Calculation setup: PBEsol, code VASP. The table gives net spin moment per atom, mean nearest-neighbour distance, surface energy and work function for 9 films with (100) faces that contain copper.

```
crystal	crystal structure	film	net moment per atom (μB)	mean nearest-neighbour distance (Å)	surface energy (J/m²)	work function (eV)
GdAl3Cu(100)	I4mm	8.3 Å	1.4	2.55	1.521	4.2
KMnCuS2(100)	I-4m2	5.8 Å	0.9	2.42	0.660	3.8
SrMnCuAs2(100)	I-4m2	4.0 Å	0.8	2.49	0.857	4.1
Nd2CuO4(100)	I4/mmm	3.9 Å	0.7	2.08	1.093	4.1
CoCuAg2(100)	Ama2	6.5 Å	0.4	2.52	1.287	4.8
CoCu4(100)	C2/m	11.0 Å	0.3	2.46	2.051	4.8
CoCuO4(100)	Cmmm	12.1 Å	0.2	1.82	0.925	7.5
NiCu2(100)	Immm	3.7 Å	0.2	2.39	2.191	4.6
Ni3Cu4(100)	C2/m	4.1 Å	0.1	2.41	2.125	4.8
```

Net spin moment per atom ranges from 0.1 μB for Ni3Cu4(100) to 1.4 μB for GdAl3Cu(100). There is an inverse tendency between net spin moment per atom and work function. Where the net spin moment per atom is larger, the work function is mostly smaller. CoCuAg2(100) and NiCu2(100) do not fit the tendency. The net spin moment per atom of CoCuAg2(100) is larger (0.4 μB against 0.2 μB), while its work function is larger (4.8 eV against 4.6 eV). Splitting the table, the 3 crystals that contain cobalt average 0.3 μB in net spin moment per atom, against 0.7 μB for all others.